The maximum atomic spin moment and density of states near the Fermi level of point defects in crystals that contain iron

The table lists the maximum atomic spin moment and density of states near the Fermi level of 15 point defects in crystals that contain iron, all calculated with r2SCAN+rVV10 in the unnamed code. The structures used here come from an earlier relaxation with PBEsol.

| crystal | crystal structure | defect | max. spin moment of an atom (μB) | DOS within 0.4 eV of the Fermi level (states/eV per atom) |
|---|---|---|---|---|
| Fe2Si | I4/mmm | Sb-doped, cell of 27 atoms | 2.3 | 0.66 |
| ZrHfFe4 | P-6m2 | Hf vacancy, cell of 35 atoms | 2.4 | 0.60 |
| Fe3Sn | P6_3/mmc | Ge-doped, cell of 24 atoms | 2.6 | 0.52 |
| FeNi2Ge | P4/mmm | 25% Bi | 2.7 | 0.62 |
| ZnFe2Ni3 | Pmmm | Zn-on-Ni antisite (next to 8 Fe and 4 Ni), cell of 36 atoms | 2.9 | 0.59 |
| FeNi | P4/mmm | Ni-on-Fe antisite, cell of 32 atoms | 3.0 | 0.57 |
| Fe6AuPt | P4/mmm | Au-on-Fe antisite (next to 8 Fe and 4 Pt), cell of 32 atoms | 3.0 | 0.73 |
| FeCo2Pt | Pmmm | Co-on-Pt antisite, cell of 32 atoms | 3.0 | 0.87 |
| Fe2Co3Ni3 | P-4m2 | Mo-doped, cell of 32 atoms | 3.1 | 0.66 |
| FeNi3 | I4/mmm | Au-doped, cell of 32 atoms | 3.1 | 0.75 |
| CaFeSO | P6_3mc | Fe vacancy, cell of 31 atoms | 3.3 | 0.25 |
| MnFeCoNi5 | P4/mmm | Co-on-Ni antisite (next to 4 Mn and 8 Ni), cell of 32 atoms | 3.4 | 0.59 |
| FeRuBi2O6 | R3 | Pb-doped, cell of 40 atoms | 3.7 | 0.27 |
| Ba2NbFeO6 | P4/mmm | Pb-doped, cell of 30 atoms | 3.8 | 0.11 |
| EuFe2As2 | I4/mmm | As vacancy, cell of 24 atoms | 6.7 | 1.36 |

Of all entries, the As vacancy in EuFe2As2 shows the highest density of states near the Fermi level and Pb-doped Ba2NbFeO6 the lowest density of states near the Fermi level. The density of states near the Fermi level does not follow the maximum atomic spin moment in any clear way within this set. Among the 3 crystals that contain oxygen, the mean density of states near the Fermi level is 0.21 states/eV per atom. The other crystals give a mean of 0.71 states/eV per atom.